Calculated gap between filled and empty levels and maximum atomic spin moment for point defects in crystals that contain oxygen

The table below gives gap between filled and empty levels and maximum atomic spin moment for 8 point defects in crystals that contain oxygen, all calculated with HSE06 using VASP. The crystal structures were relaxed with r2SCAN before these calculations.

```
crystal       crystal structure                               defect  gap between filled and empty levels (eV)  max. spin moment of an atom (μB)
LuScTa2O8                    P2           Mo-doped, cell of 24 atoms                                     2.168                              0.86
MgAl2Ga2CdO8               Imm2  Mg-on-Al antisite, cell of 28 atoms                                     0.000                              0.21
Li3BiO4                    P2/c                              12.5% F                                     0.721                              0.24
ScVO4                    I4_1/a                               25% Pb                                     0.037                              0.26
InGaZnO4                    R3m           Ca-doped, cell of 28 atoms                                     0.000                              0.09
ZnGa2O4                  spinel         Zn vacancy, cell of 27 atoms                                     1.372                              0.44
Al2SiO5                    Pnma            N-doped, cell of 32 atoms                                     3.345                              0.57
MgMoO4                     P2/c           In-doped, cell of 24 atoms                                     0.912                              0.72
```

Maximum atomic spin moment ranges from 0.09 μB for Ca-doped InGaZnO4 up to 0.86 μB for Mo-doped LuScTa2O8. As a rule, the larger the maximum atomic spin moment, the larger the gap between filled and empty levels, although the trend is not strict. One exception is Mo-doped LuScTa2O8: its maximum atomic spin moment is larger than that of N-doped Al2SiO5 (0.86 μB against 0.57 μB), yet its gap between filled and empty levels is smaller (2.168 eV against 3.345 eV).